**Calculated mean nearest-neighbour distance, layer spacing and minimum direct gap of sheets that contain selenium**

Below are 10 sheets that contain selenium. For each one, GPAW calculations at the LDA level give the mean nearest-neighbour distance, layer spacing and minimum direct gap shown.

```json
[
  {"crystal": "Al2SeS", "form": "3 layers", "mean nearest-neighbour distance (Å)": 2.3644, "layer spacing (Å)": 7.959, "minimum direct gap (eV)": 2.3},
  {"crystal": "GaSe", "form": "parallel, Se over Ga", "mean nearest-neighbour distance (Å)": 2.4292, "layer spacing (Å)": 7.862, "minimum direct gap (eV)": 1.6},
  {"crystal": "MoSe2", "form": "parallel, Se over Se", "mean nearest-neighbour distance (Å)": 2.4983, "layer spacing (Å)": 7.121, "minimum direct gap (eV)": 1.6},
  {"crystal": "GeSe", "form": "parallel, Ge over Ge", "mean nearest-neighbour distance (Å)": 2.5140, "layer spacing (Å)": 4.373, "minimum direct gap (eV)": 1.9},
  {"crystal": "GaInSe2", "form": "parallel, Se over In", "mean nearest-neighbour distance (Å)": 2.5295, "layer spacing (Å)": 7.992, "minimum direct gap (eV)": 1.1},
  {"crystal": "HfSeS", "form": "3 layers", "mean nearest-neighbour distance (Å)": 2.5516, "layer spacing (Å)": 5.847, "minimum direct gap (eV)": 1.4},
  {"crystal": "In2SeS", "form": "parallel, S over a hollow", "mean nearest-neighbour distance (Å)": 2.5538, "layer spacing (Å)": 8.031, "minimum direct gap (eV)": 1.2},
  {"crystal": "HfSe2", "form": "2 layers", "mean nearest-neighbour distance (Å)": 2.6343, "layer spacing (Å)": 5.986, "minimum direct gap (eV)": 1.2},
  {"crystal": "Bi2TeSe2", "form": "2 layers", "mean nearest-neighbour distance (Å)": 2.9111, "layer spacing (Å)": 9.494, "minimum direct gap (eV)": 0.6},
  {"crystal": "Bi2Te2Se", "form": "turned 180°, Te over Bi", "mean nearest-neighbour distance (Å)": 3.0158, "layer spacing (Å)": 9.975, "minimum direct gap (eV)": 0.5}
]
```

As the minimum direct gap rises, the layer spacing tends to fall. The tendency breaks for Al2SeS and HfSeS. With 2.3 eV against 1.4 eV, the minimum direct gap of Al2SeS is larger, yet its layer spacing (7.959 Å) is larger than that of HfSeS (5.847 Å). Bi2Te2Se has the largest layer spacing in the table, 9.975 Å, and GeSe has the smallest, 4.373 Å.